The following table holds calculated maximum atomic spin moment and change in volume per atom for 17 point defects in crystals that contain chlorine. The calculations used PBEsol and were run in VASP.

| crystal | crystal structure | defect | max. spin moment of an atom (μB) | change in volume (%) |
|---|---|---|---|---|
| CaClF | P4/nmm | Cs-doped, cell of 24 atoms | 0.19 | 8.3 |
| Li3ClO | Pm-3m | Te-doped, cell of 40 atoms | 0.26 | 3.1 |
| Cs2YAgCl6 | Fm-3m | Ba-doped, cell of 40 atoms | 0.15 | 2.9 |
| YClO | P4/nmm | Se-doped, −1.5% biaxial strain in the (001) plane, cell of 24 atoms | 0.41 | 2.2 |
| Na2HCl | R-3m | Se-doped, −0.8% biaxial strain in the (0001) plane, cell of 28 atoms | 0.45 | 1.7 |
| K2NaCl3 | P-3m1 | Se-doped, cell of 24 atoms | 0.49 | 1.6 |
| CsCl | CsCl type | Se-doped, cell of 32 atoms | 0.48 | 1.1 |
| Cs2TiPCl | P-6m2 | Se-doped, cell of 35 atoms | 1.39 | 1.0 |
| Cs2BrCl | P4/mmm | Se-doped, cell of 32 atoms | 0.47 | 0.9 |
| BaClF | P4/nmm | S-doped, cell of 24 atoms | 0.49 | 0.5 |
| LiAgCl2 | R3m | Se-doped, cell of 28 atoms | 0.32 | 0.5 |
| Ba2CuClO2 | R-3m | Pd-doped, cell of 24 atoms | 0.49 | 0.4 |
| CsCoCl3 | P6_3/mmc | Cu-doped, cell of 30 atoms | 2.47 | 0.2 |
| CoH4Cl2O2 | C2/m | Fe-doped, cell of 36 atoms | 3.62 | 0.2 |
| KFeCl4 | P2_1/c | Se-doped, cell of 24 atoms | 3.72 | -0.9 |
| Li6MgCl8 | Fm-3m | Co-doped, cell of 30 atoms | 1.83 | -1.2 |
| CaCl2 | Pnnm | 12.5% S | 0.49 | -1.6 |

With 3.72 μB, Se-doped KFeCl4 has the largest maximum atomic spin moment of all, while the maximum atomic spin moment of Ba-doped Cs2YAgCl6, 0.15 μB, is the smallest in the table. The change in volume per atom and the maximum atomic spin moment mostly move in opposite directions: crystals with a larger change in volume per atom usually show a smaller maximum atomic spin moment. Se-doped K2NaCl3 and Se-doped LiAgCl2 depart from this pattern. The change in volume per atom is larger for Se-doped K2NaCl3 (1.6 %) than for Se-doped LiAgCl2 (0.5 %), yet the maximum atomic spin moment of Se-doped K2NaCl3, at 0.49 μB, is larger than the 0.32 μB found for Se-doped LiAgCl2. The comparison of Cu-doped CsCoCl3 with CaCl2 with 12.5% S gives one more exception. The change in volume per atom is larger for Cu-doped CsCoCl3 (0.2 %) than for CaCl2 with 12.5% S (-1.6 %), whereas Cu-doped CsCoCl3's maximum atomic spin moment of 2.47 μB is larger than the 0.49 μB found for CaCl2 with 12.5% S.